8 films that contain magnesium, each with its electron affinity and band gap. The numbers come from my PBE+D3 calculations in VASP. All structures had been relaxed with PBE first.

| crystal | crystal structure | film | electron affinity (eV) | band gap (eV) |
|---|---|---|---|---|
| MgGeN2(11-20) | P3m1 | 9.7 Å | 4.1 | 0.7 |
| Mg2ZnCdO4(010) | Amm2 | 16.0 Å | 4.6 | 1.0 |
| Mg2SnO4(100) | Pbam | 13.0 Å | 4.8 | 1.6 |
| CaMgS2(10-10) | R-3m | 6.7 Å | 3.3 | 1.8 |
| MgZnO2(11-20) | R3m | 9.8 Å | 3.7 | 1.8 |
| MgCdTe2(11-20) | R3m | 9.3 Å | 3.7 | 1.9 |
| MgCdSe2(11-20) | P3m1 | 4.3 Å | 3.6 | 2.6 |
| MgSiO3(0001) | R-3 | 9.2 Å | 1.1 | 4.0 |

The electron affinity is largest for Mg2SnO4(100), with 4.8 eV, and smallest for MgSiO3(0001), with 1.1 eV. A larger band gap tends to go with a smaller electron affinity, though not in every case. One exception: Mg2SnO4(100) has a larger band gap than MgGeN2(11-20), 1.6 eV against 0.7 eV, but its electron affinity is larger, 4.8 eV against 4.1 eV.